Table of minimum direct gaps, calculated with LDA in VASP, covering 10 crystals of three elements. Geometries: taken from a prior relaxation with PBEsol. Mean atomic masses were taken from the formulae and are not outputs of the runs.

```
crystal     structure  mean atomic mass (u)  minimum direct gap (eV)
Pb5Te2Se3        C2/m                 152.8                     0.31
AlBAs2           P3m1                  46.9                     0.38
Ge3Sn3N8           Pm                  49.0                     0.78
Ba3B2As4   P2_12_12_1                  81.5                     1.33
ScNbO4          P-4m2                  33.6                     2.15
SiGeO4        P-42_1m                  27.5                     2.84
MgZnO2           R-3m                  30.4                     2.95
HfTiO4         Pmc2_1                  48.4                     2.98
ZrGeO4           C2/m                  38.0                     3.70
NaAsF6          Fm-3m                  26.5                     4.94
```

Where the minimum direct gap is larger, the mean atomic mass tends to be lower. Compare HfTiO4 with ScNbO4: HfTiO4 has the larger minimum direct gap (2.98 eV against 2.15 eV) but the higher mean atomic mass (48.4 u against 33.6 u). Of all entries, NaAsF6 shows the largest minimum direct gap (4.94 eV) and Pb5Te2Se3 the smallest (0.31 eV).